For 7 crystals that contain tantalum I computed the effective electron mass and volume per atom with r2SCAN. The calculations were carried out in VASP, and the table summarizes the results. I obtained the mean atomic mass from the chemical formula alone, not from the calculations.

```
crystal         electron mass (mₑ)  volume per atom (Å³)  mean atomic mass (u)
LiTaO3 (C2/m)                  1.3                11.948                  47.2
ScTa2InO8 (Cm)                 1.2                12.812                  54.1
Ta3VN4O4 (Cm)                  1.2                12.995                  59.5
TaNbS5 (Pmm2)                  1.0                28.951                  62.0
Ta2O5 (Cm)                     2.3                12.857                  63.1
K6TaNbSe8 (R3)                 1.2                32.647                  71.3
RbTaN2 (R-3m)                  0.5                14.618                  73.6
```

I find the largest volume per atom for K6TaNbSe8 (32.647 Å³) and the smallest volume per atom for LiTaO3 (11.948 Å³). I observe a general tendency for the volume per atom to be larger in crystals whose mean atomic mass is higher, with some exceptions. This does not hold for Ta2O5 and Ta3VN4O4. Although Ta2O5 has the higher mean atomic mass (63.1 u against 59.5 u), its volume per atom (12.857 Å³) is smaller than that of Ta3VN4O4 (12.995 Å³). Splitting the table, the 4 crystals that contain oxygen average 12.653 Å³ in volume per atom, while the others average 25.405 Å³. The calculations do not indicate which of these crystals can be synthesized, and some of them are purely hypothetical.